Using PBEsol+D3(BJ) in GPAW, the minimum direct gaps were calculated for 11 crystals of space group P3m1 that contain selenium, and these values make up the table below. The geometries were not relaxed as part of these calculations, but had been relaxed beforehand with PBE+D3(BJ). Unlike the other columns, the mean atomic mass was not calculated but taken from the formula of each crystal.

| crystal | mean atomic mass (u) | minimum direct gap (eV) |
|---|---|---|
| Al4Se3S | 47.11 | 2.119 |
| Sn2SeS3 | 68.76 | 1.006 |
| Ga8Se7S | 71.42 | 0.736 |
| AlGaIn2Se3S | 74.41 | 0.553 |
| AlGa4In3Se8 | 80.13 | 0.550 |
| Ga2In2Se3S | 79.76 | 0.528 |
| GaInSe2 | 85.62 | 0.262 |
| GaIn3TeSe3 | 97.34 | 0.261 |
| GaIn3Se4 | 91.26 | 0.252 |
| In4TeSe2S | 97.11 | 0.184 |
| Ga3InTeSe3 | 86.06 | 0.172 |

At 2.119 eV, the minimum direct gap of Al4Se3S is the largest in the table, whereas Ga3InTeSe3 has the smallest minimum direct gap, with 0.172 eV. There is a tendency in the table for a higher mean atomic mass to go together with a smaller minimum direct gap, even if not every crystal fits it. One exception can be seen when comparing GaIn3TeSe3 with Ga3InTeSe3. Although GaIn3TeSe3 has the higher mean atomic mass (97.34 u against 86.06 u), its minimum direct gap of 0.261 eV is larger than that of Ga3InTeSe3, which is 0.172 eV. Taking only the 8 crystals that contain indium, the mean minimum direct gap is 0.345 eV, while for the remaining crystals it is 1.287 eV.